We calculated the volume per atom, minimum direct gap and effective electron mass for 12 crystals of three elements with PBEsol in VASP. The results are given in the table.

| crystal | structure | volume per atom (Å³) | minimum direct gap (eV) | electron mass (mₑ) |
|---|---|---|---|---|
| ZnSiO3 | Ibam | 14.068 | 3.57 | 0.46 |
| Mg4CdO5 | I-4m2 | 12.712 | 1.81 | 0.34 |
| Ag2PtCl6 | Fm-3m | 22.056 | 1.26 | 0.48 |
| MgZn2O3 | I-4m2 | 11.846 | 1.37 | 0.22 |
| Mg2ZnN2 | P-3m1 | 11.245 | 0.79 | 0.11 |
| PbSe2O5 | P2_1/c | 15.411 | 3.01 | 1.85 |
| HfSi3O8 | C2/m | 8.900 | 3.39 | 0.85 |
| Mg4AsCl5 | P-62m | 24.884 | 2.48 | 0.30 |
| Sn2As2O7 | P2_1/c | 16.708 | 2.15 | 1.17 |
| AgNbO3 | cubic perovskite | 12.302 | 1.56 | 0.38 |
| LiInSe2 | I4_1/amd | 21.491 | 0.97 | 0.45 |
| RbNaO | P4/nmm | 22.421 | 0.96 | 0.38 |

The volume per atom did not follow the effective electron mass in any clear way here. In this set, the volume per atom ranged from 8.900 Å³ for HfSi3O8 to 24.884 Å³ for Mg4AsCl5. For the 8 entries that contain oxygen, the mean volume per atom came to 14.296 Å³, whereas the other entries gave 19.919 Å³.